Here you will find 9 point defects in crystals that contain scandium, each with its distance to the site's neighbours and change in volume per atom as calculated in VASP at the r2SCAN level.

| crystal | crystal structure | defect | mean distance to neighbours (Å) | change in volume (%) |
|---|---|---|---|---|
| ScPt3 | Cu3Au type | Y-doped, cell of 32 atoms | 2.87 | 1.1 |
| YSc2In2N5 | I4mm | 25% Ti | 2.27 | −0.9 |
| YScO3 | R3c | 16.7% Cl | 2.69 | 15.1 |
| Sr3Sc2O6 | I4/mmm | K-doped, cell of 33 atoms | 2.75 | 1.2 |
| YbScSi2 | Amm2 | 25% Ga, +0.75% biaxial strain in the (100) plane | 2.48 | 1.8 |
| ScInN2 | Pmm2 | 8.33% C | 2.32 | 1.0 |
| ScInO3 | R-3 | 16.7% Cl | 2.87 | 19.9 |
| Y2Sc3N5 | Immm | 10% C | 2.36 | 1.2 |
| ScAl2GaO6 | Imm2 | F-doped, cell of 40 atoms | 2.10 | 0.9 |

Of all the crystals listed, ScInO3 with 16.7% Cl comes out with the largest change in volume per atom (19.9 %), while YSc2In2N5 with 25% Ti has the smallest (−0.9 %). As a rule, the change in volume per atom and the distance to the site's neighbours go up together here, though not in every case. It does not hold for YbScSi2 with 25% Ga and Y-doped ScPt3. Here the crystal with the larger change in volume per atom, YbScSi2 with 25% Ga (1.8 % against 1.1 %), is also the one whose distance to the site's neighbours is smaller (2.48 Å against 2.87 Å). The 4 crystals that contain oxygen have a mean change in volume per atom of 9.3 %, the others one of 0.8 %.